Minimum direct gap, density and volume per atom of crystals of space group P6_3/mmc

Here are the calculated minimum direct gap, density and volume per atom of 13 crystals of space group P6_3/mmc. Method: optB88-vdW, run in SIESTA 5.4.2. Unlike the other columns, the mean atomic mass follows directly from the formula.

| crystal | minimum direct gap (eV) | density (g/cm³) | mean atomic mass (u) | volume per atom (Å³) |
|---|---|---|---|---|
| MoTe2 | 0.911 | 7.3 | 117 | 26.542 |
| WTe2 | 0.918 | 9.2 | 146 | 26.482 |
| GaP | 0.750 | 3.4 | 50 | 24.938 |
| WSe2 | 1.435 | 8.9 | 114 | 21.308 |
| Si | 1.020 | 2.2 | 28 | 20.997 |
| NaNbSe2 | 1.166 | 5.4 | 68 | 20.885 |
| Li3Sb | 1.891 | 3.0 | 36 | 19.968 |
| WS2 | 1.726 | 7.4 | 83 | 18.445 |
| ScAuO2 | 2.242 | 8.1 | 68 | 14.015 |
| ScN | 1.172 | 3.6 | 29 | 13.533 |
| LiScO2 | 3.828 | 2.8 | 21 | 12.654 |
| WO2 | 1.469 | 10.4 | 72 | 11.513 |
| NaNbO2 | 1.611 | 5.5 | 37 | 11.127 |

The minimum direct gap and the volume per atom mostly run against each other: a larger minimum direct gap usually means a smaller volume per atom. Compare Li3Sb and ScN. Li3Sb has a larger minimum direct gap (1.891 eV, against 1.172 eV for ScN), but a larger volume per atom (19.968 Å³, against 13.533 Å³). Compare NaNbSe2 and ScN. Their minimum direct gap is almost the same, 1.166 eV and 1.172 eV, but the volume per atom differs: 20.885 Å³ against 13.533 Å³. Across the table, the volume per atom ranges from 11.127 Å³ for NaNbO2 to 26.542 Å³ for MoTe2.